Films that contain rhodium: calculated surface energy and mean nearest-neighbour distance

For 11 films that contain rhodium, the surface energy and mean nearest-neighbour distance were computed with PET-OMat-S. The program used was UPET 0.3.1. The table summarises the results.

\begin{tabular}{lrrrr}
\hline
crystal & crystal structure & film & surface energy (J/m²) & mean nearest-neighbour distance (Å) \\
\hline
RhTe2(100) & Pnnm & 5.4 Å & 0.8 & 2.57 \\
CdRh2Sn(110) & Heusler & 6.8 Å & 1.0 & 2.74 \\
PtRhO4(010) & Cmmm & 12.8 Å & 1.0 & 1.98 \\
Li2GaRh(110) & F-43m & 6.3 Å & 1.0 & 2.52 \\
Al2CuRh(110) & P4/mmm & 8.4 Å & 1.3 & 2.55 \\
Rh2WO6(001) & P4\_2/mnm & 13.5 Å & 1.4 & 1.95 \\
Al2RhIr(110) & P4/mmm & 10.5 Å & 1.8 & 2.55 \\
MnRh(110) & CsCl type & 8.5 Å & 1.9 & 2.57 \\
CoRh(11-20) & R-3m & 4.0 Å & 2.3 & 2.46 \\
Rh2Ru5(100) & C2/m & 4.4 Å & 2.6 & 2.52 \\
RhIr3(010) & C2/m & 8.1 Å & 2.7 & 2.62 \\
\hline
\end{tabular}

Of the crystals in the table, CdRh2Sn(110) has the largest mean nearest-neighbour distance, 2.74 Å, and Rh2WO6(001) has the smallest, 1.95 Å. Knowing the surface energy of a crystal in this table does not allow a reliable guess at its mean nearest-neighbour distance.